Surface energy and net spin moment per atom across films with (001) faces

Below are 10 films with (001) faces. The surface energy and net spin moment per atom in the table come from PBE calculations run in VASP.

| crystal | crystal structure | film | surface energy (J/m²) | net moment per atom (μB) |
|---|---|---|---|---|
| V4GaS8(001) | F-43m | 9.7 Å | 0.3 | 0.384 |
| Ti2FeS4(001) | C2/m | 5.3 Å | 0.4 | 0.412 |
| KMnS2(001) | C2/c | 9.7 Å | 0.5 | 0.625 |
| Ni3Pt2(001) | C2/m | 4.2 Å | 2.1 | 0.675 |
| MnGaGe(001) | P4/nmm | 5.9 Å | 1.0 | 0.788 |
| Ba2MnO3(001) | C2/c | 12.7 Å | 0.6 | 0.833 |
| Fe2TeO6(001) | P4_2/mnm | 9.0 Å | 0.8 | 0.885 |
| TiFe2O5(001) | Cmcm | 15.2 Å | 0.7 | 1.224 |
| Cr3Se4(001) | C2/m | 11.4 Å | 1.0 | 1.425 |
| Co(001) | fcc | 12.3 Å | 2.5 | 1.708 |

There is a tendency for the net spin moment per atom to be larger where the surface energy is higher. Ni3Pt2(001) and TiFe2O5(001) go against this: the surface energy of Ni3Pt2(001) is higher (2.1 J/m² against 0.7 J/m²), yet its net spin moment per atom is smaller (0.675 μB against 1.224 μB). The extremes of the net spin moment per atom are Co(001) at 1.708 μB and V4GaS8(001) at 0.384 μB.